**Density of states near the Fermi level and Fermi velocity for a set of crystals that contain silver**

Calculated with PBEsol in FLEUR, the density of states near the Fermi level and Fermi velocity of 8 crystals that contain silver are summarized in the following table. Prior to these calculations, all structures were relaxed with r2SCAN. From the formula alone, the mean atomic mass is fixed, so it is not a computed result.

| crystal | structure | DOS within 0.2 eV of the Fermi level (states/eV per atom) | mean atomic mass (u) | mean Fermi velocity (×10⁵ m/s) |
|---|---|---|---|---|
| Cu2AgSn | Heusler | 0.220 | 88 | 12.07 |
| CuAg | P3m1 | 0.293 | 86 | 11.08 |
| InAg3 | P-3m1 | 0.303 | 110 | 10.86 |
| Ag3Sn | I4/mmm | 0.296 | 111 | 9.08 |
| CuAgPdSb | F-43m | 0.293 | 100 | 8.15 |
| AlAg | CsCl type | 0.449 | 67 | 8.06 |
| Li2AgSb | Heusler | 0.301 | 61 | 6.31 |
| ZrAg | P4/nmm | 0.575 | 100 | 4.83 |

Cu2AgSn shows the highest Fermi velocity in the set, 12.07 ×10⁵ m/s, and ZrAg the lowest, 4.83 ×10⁵ m/s. With few exceptions, the Fermi velocity is lower where the density of states near the Fermi level is higher. For InAg3 and CuAgPdSb, the trend does not hold: the density of states near the Fermi level is 0.303 states/eV per atom for InAg3 and 0.293 states/eV per atom for CuAgPdSb, whereas the Fermi velocity is 10.86 ×10⁵ m/s and 8.15 ×10⁵ m/s, respectively, so the Fermi velocity of InAg3 is higher.